## The lattice parameter c and mean nearest-neighbour distance of crystals of space group C222 that contain silicon

For 17 crystals of space group C222 that contain silicon, the lattice parameter c and mean nearest-neighbour distance were calculated with PBE, using SIESTA. The table collects the results.

```
crystal	c (Å)	mean nearest-neighbour distance (Å)
HfSi2O6	6.013	1.67
Si2GeO6	5.717	1.65
W2MoSi6	6.649	2.58
Hf2TiWSi8	4.898	2.58
ZrTaW2Si8	4.778	2.55
HfTa2Si6	6.691	2.61
Ta2VSi6	6.538	2.54
TiSi2O6	5.857	1.66
WMo2Si6	6.638	2.58
Si2Ge3Pb	5.932	2.51
La3ScSi4Ge4	5.890	2.66
Ta2WSi6	6.580	2.57
Ta2NbSi6	6.615	2.59
Si2SnO6	5.897	1.67
Zr2TiWSi8	4.924	2.59
LaSc3Si4Ge4	5.406	2.58
ZrSi2O6	6.043	1.67
```

In this table, the lattice parameter c and the mean nearest-neighbour distance show no clear relation. The lattice parameter c ranges from 4.778 Å for ZrTaW2Si8 to 6.691 Å for HfTa2Si6.